This table covers 11 films with (100) faces that contain oxygen. For each, it gives the electron affinity, minimum direct gap and ionisation energy. We calculated them with PBE in Quantum ESPRESSO. All structures were first relaxed with PBEsol. The calculations here used those structures.

```
crystal       crystal structure                     film  electron affinity (eV)  minimum direct gap (eV)  ionisation energy (eV)
GaPO4(100)                  I-4                    9.9 Å                     5.1                      3.3                   8.482
GeO2(100)              P4_12_12                    9.9 Å                     5.2                      3.1                   8.309
HfGeO4(100)                Cmmm                    9.8 Å                     6.9                      0.8                   7.670
HfSiO4(100)              P4/nbm                   10.1 Å                     3.3                      4.2                   7.477
SiO2(100)                  P2_1                   13.1 Å                     4.8                      1.7                   6.432
HfO2(100)              I4_1/amd                    6.0 Å                     2.3                      4.3                   6.389
SrZrO3(100)                Pnma                   11.6 Å                     2.2                      3.7                   5.861
Hf2SeO3(100)                  –  10 Å, Se at the surface                     4.8                      0.9                   5.609
ZrO2(100)              P4_2/nmc                    5.4 Å                     2.1                      2.6                   4.694
HfWO4(100)                 P2_1                    9.8 Å                     4.1                      0.5                   4.482
K2HgO2(100)              I4/mmm                    7.8 Å                     1.5                      1.3                   2.775
```

HfGeO4(100) has the largest electron affinity in the table, 6.9 eV. K2HgO2(100) has the smallest, 1.5 eV. The electron affinity and the ionisation energy tend to rise together. A larger electron affinity usually goes with a higher ionisation energy. HfWO4(100) and SrZrO3(100) go against this trend. HfWO4(100) has the larger electron affinity of the two, 4.1 eV against 2.2 eV. Yet its ionisation energy is lower: 4.482 eV against 5.861 eV.